# Worked example: elastic constant C11, maximum zone-centre phonon frequency without LO shift and elastic constant C12 of crystals of space group P-3m1

The values in the table are not measured but calculated: elastic constant C11, maximum zone-centre phonon frequency without LO shift and elastic constant C12 for 8 crystals of space group P-3m1, obtained with MACE-MPA-0 in MACE 0.3.16. Whether all of these crystals can be made is not something such calculations reveal. Some have only been studied on paper.

| crystal | C11 (GPa) | max. phonon at Γ, no LO shift (cm⁻¹) | C12 (GPa) |
|---|---|---|---|
| ZnAg2SnO4 | 130.2 | 536.95 | 61.5 |
| NaLiSn4O6 | 130.7 | 531.49 | 61.5 |
| Sr3SO2 | 113.0 | 371.60 | 42.5 |
| Ba3Ru2SnO9 | 227.9 | 631.67 | 94.4 |
| ZrHf3Nb2N6 | 426.3 | 492.13 | 189.8 |
| MgHfIn2O6 | 203.2 | 582.08 | 115.9 |
| Fe3Co6Si2Ge | 383.3 | 295.89 | 169.0 |
| ZnCu2SnO4 | 141.7 | 658.25 | 73.7 |

The highest elastic constant C11 in the table is that of ZrHf3Nb2N6, at 426.3 GPa. At the other end stands Sr3SO2, with 113.0 GPa. As a rule, the elastic constant C11 and the elastic constant C12 rise together here, although the rule need not hold for every pair. A case that runs against it is Ba3Ru2SnO9, whose elastic constant C11 of 227.9 GPa exceeds the 203.2 GPa of MgHfIn2O6, while its elastic constant C12 of 94.4 GPa is lower than the value for MgHfIn2O6, 115.9 GPa. If we separate the 4 crystals that contain tin from the rest, the mean elastic constant C11 is 157.6 GPa for the first group and 281.4 GPa for the second.